Survey of effective electron mass, effective hole mass and band gap in crystals of space group R3

For 14 crystals of space group R3, the effective electron mass, effective hole mass and band gap were calculated with PBEsol in CP2K. The results follow. The crystal structures were relaxed beforehand with r2SCAN.

```
crystal,electron mass (mₑ),hole mass (mₑ),band gap (eV)
ScIn5N6,0.09,0.279,0.54
AlGa5N6,0.19,0.454,2.18
Zn2SiSnO6,0.24,2.635,2.08
Sr2Al3Ge3PbH3,0.24,0.535,0.39
MgCdSiGeO6,0.30,1.962,3.05
HfZn2SiO6,0.36,2.763,3.36
Li2SnTeO6,0.44,2.347,2.01
Li2SbAsO6,0.46,2.914,3.21
TaNbH2O6,0.64,1.010,2.37
TaNbAg2O6,0.73,1.848,1.88
Sc2AlBiO6,0.90,5.480,2.66
Sc2AlGaO6,2.23,1.591,4.29
Li7NbO6,2.39,1.197,3.84
LuScO3,4.34,1.361,4.28
```

The band gap and the effective electron mass broadly increase together across the table. An exception is MgCdSiGeO6. With a larger band gap than TaNbAg2O6 (3.05 eV and 1.88 eV), it has the smaller effective electron mass (0.30 mₑ and 0.73 mₑ). No crystal in the table exceeds the band gap of Sc2AlGaO6, which is 4.29 eV. None falls below that of Sr2Al3Ge3PbH3, which is 0.39 eV.